**Values of ionisation energy, mean nearest-neighbour distance and minimum direct gap in films with (001) faces**

What follows is a table of ionisation energy, mean nearest-neighbour distance and minimum direct gap for 8 films with (001) faces, computed with r2SCAN in VASP 6.6.1.

```
crystal       crystal structure    film  ionisation energy (eV)  mean nearest-neighbour distance (Å)  minimum direct gap (eV)
GaAs(001)                  Pa-3  10.4 Å                    5.03                                 2.40                     0.89
PbSe(001)             rock salt   6.2 Å                    4.60                                 2.80                     1.69
BaSe(001)             rock salt  10.0 Å                    4.43                                 3.28                     2.40
AgCl(001)             rock salt  10.9 Å                    5.76                                 2.74                     2.68
CsAgCl2(001)               Cmcm   8.3 Å                    5.64                                 2.79                     3.29
ScGaO3(001)                Pnma  10.0 Å                    6.64                                 1.98                     3.42
HfTiO4(001)                C2/m  19.4 Å                    7.00                                 1.90                     3.65
NaBF4(001)                 Cmcm   6.9 Å                    9.77                                 1.54                     9.12
```

Of the crystals in the table, BaSe(001) has the largest mean nearest-neighbour distance (3.28 Å) and NaBF4(001) the smallest mean nearest-neighbour distance (1.54 Å). As a rough guide, the crystals whose ionisation energy is higher are mostly the ones whose mean nearest-neighbour distance is smaller. An example that does not fit is AgCl(001), whose ionisation energy of 5.76 eV is higher than the 5.03 eV of GaAs(001), while its mean nearest-neighbour distance, at 2.74 Å, is larger than the 2.40 Å of GaAs(001).